The following table contains calculated values of the change in volume per atom and distance to the site's neighbours for 11 point defects in crystals that contain silicon. The calculations were performed in MACE 0.3.16 with MACE-MPA-0.

```
crystal,crystal structure,defect,change in volume (%),mean distance to neighbours (Å)
Si2GeN4,Pm,6.25% S,3.749,2.1067
Al2SiGeO7,Cm,14.3% F,26.618,1.6822
SiO2,C2,12.5% Sb,1.368,2.0144
BaSi2,P6/mmm,"K-doped, cell of 36 atoms",-0.142,3.5270
Si3Ge2,R3m,"As-doped, cell of 40 atoms",0.153,2.4982
SiGe3Sn2,P3m1,25% In,1.279,2.6456
Si3Ge5,P3m1,"Al-doped, cell of 32 atoms",0.304,2.4610
SiGe2Sn3N8,Pm,"Al-doped, cell of 28 atoms",-2.544,1.8724
Si3N4,P6_3/m,6.25% C,1.059,1.7731
Si,diamond,"In-doped, cell of 32 atoms",2.275,2.5526
NiPtSi2,P4mm,25% Au,1.378,2.5364
```

The change in volume per atom ranges from −2.544 % for Al-doped SiGe2Sn3N8 to 26.618 % for Al2SiGeO7 with 14.3% F. From these data, no systematic connection between change in volume per atom and distance to the site's neighbours can be identified.